Data brief: change in volume per atom, density of states near the Fermi level and distance to the site's neighbours of point defects in crystals that contain zirconium

Below are 7 point defects in crystals that contain zirconium with their change in volume per atom, density of states near the Fermi level and distance to the site's neighbours. All values were calculated with rev-vdW-DF2 using VASP.

| crystal | crystal structure | defect | change in volume (%) | DOS within 0.4 eV of the Fermi level (states/eV per atom) | mean distance to neighbours (Å) |
|---|---|---|---|---|---|
| ZrMoTe2Se2 | P3m1 | As-doped, cell of 24 atoms | -0.477 | 0.42 | 2.6203 |
| ZrTi2Se3S3 | P3m1 | 16.7% As | -1.453 | 0.36 | 2.6711 |
| ZrHf3Te4Se4 | P3m1 | Sb-doped, cell of 36 atoms | -0.499 | 0.30 | 2.9218 |
| ZrTiTeSe3 | Pm | Hf-doped, cell of 24 atoms | 1.907 | 0.35 | 2.7010 |
| ZrWTe2Se2 | P3m1 | V-doped, cell of 24 atoms | -2.169 | 0.42 | 2.6632 |
| ZrPtTe2S2 | Pm | Br-doped, cell of 24 atoms | -0.772 | 0.29 | 2.7231 |
| ZrHfTeSe3 | P3m1 | Sb-doped, cell of 24 atoms | -0.995 | 0.26 | 2.9594 |

Where the density of states near the Fermi level is higher, the distance to the site's neighbours is mostly smaller. Sb-doped ZrHf3Te4Se4 and Br-doped ZrPtTe2S2 run against this: Sb-doped ZrHf3Te4Se4 has the higher density of states near the Fermi level (0.30 states/eV per atom against 0.29 states/eV per atom), yet its distance to the site's neighbours is larger, 2.9218 Å against 2.7231 Å.